## Calculated shear modulus, longitudinal speed of sound and elastic constant C12 for crystals of space group P-42m that contain sulfur

Listed here are 6 crystals of space group P-42m that contain sulfur with their shear modulus, longitudinal speed of sound and elastic constant C12. These are calculated values, obtained with PET-OMat-S+D3(BJ) in UPET, not measurements.

```
crystal    shear modulus (GPa)  longitudinal speed of sound (km/s)  C12 (GPa)
Zn4TeSe2S                 26.8                                 4.3         49
Zn4Te2SeS                 24.5                                 4.1         47
Ga5CuS8                   33.3                                 4.9         45
Cd4TeSe2S                 13.2                                 3.5         43
Cd4Te2SeS                 12.7                                 3.4         42
Mg4Te2SeS                 13.3                                 4.3         42
```

The shear modulus ranges from 12.7 GPa for Cd4Te2SeS to 33.3 GPa for Ga5CuS8. Broadly, the longitudinal speed of sound follows the shear modulus: a higher shear modulus mostly goes with a higher longitudinal speed of sound. Compare Zn4Te2SeS with Mg4Te2SeS: the shear modulus of Zn4Te2SeS is higher (24.5 GPa against 13.3 GPa), while its longitudinal speed of sound is lower (4.1 km/s against 4.3 km/s). This runs against the tendency. A similar shear modulus does not guarantee a similar longitudinal speed of sound. For Cd4TeSe2S and Mg4Te2SeS the shear modulus is 13.2 GPa and 13.3 GPa, while the longitudinal speed of sound is 3.5 km/s and 4.3 km/s.